# Table of energy above the bulk, layer spacing and mean nearest-neighbour distance for sheets that contain sulfur

The table lists the energy above the bulk, layer spacing and mean nearest-neighbour distance of 10 sheets that contain sulfur. I calculated all values with PET-MAD-S 1.6+D3(BJ) in UPET 0.3.1.

\begin{tabular}{lrrrr}
\hline
crystal & form & energy above the bulk (J/m²) & layer spacing (Å) & mean nearest-neighbour distance (Å) \\
\hline
As2S3 & 2 layers & 0.303 & 4.9590 & 2.26 \\
NbS2Cl2 & 2 layers & 0.298 & 6.2051 & 2.33 \\
W2MoS6 & 3 layers & 0.537 & 6.1311 & 2.40 \\
GaInS2 & 4 layers & 0.327 & 7.9228 & 2.43 \\
WMoSe2S2 & 3 layers & 0.474 & 6.2967 & 2.44 \\
HfS2 & 4 layers & 0.358 & 5.8558 & 2.54 \\
SnS2 & 2 layers & 0.312 & 5.9550 & 2.57 \\
Sn2SeS3 & 3 layers & 0.312 & 5.9981 & 2.59 \\
ZrSeS & 2 layers & 0.356 & 5.9481 & 2.61 \\
In4Te2SeS & 2 layers & 0.294 & 8.5067 & 2.70 \\
\hline
\end{tabular}

Of the crystals in the table, In4Te2SeS has the largest layer spacing, at 8.5067 Å, and As2S3 has the smallest layer spacing, at 4.9590 Å. In this table, the layer spacing and the mean nearest-neighbour distance show no clear relation.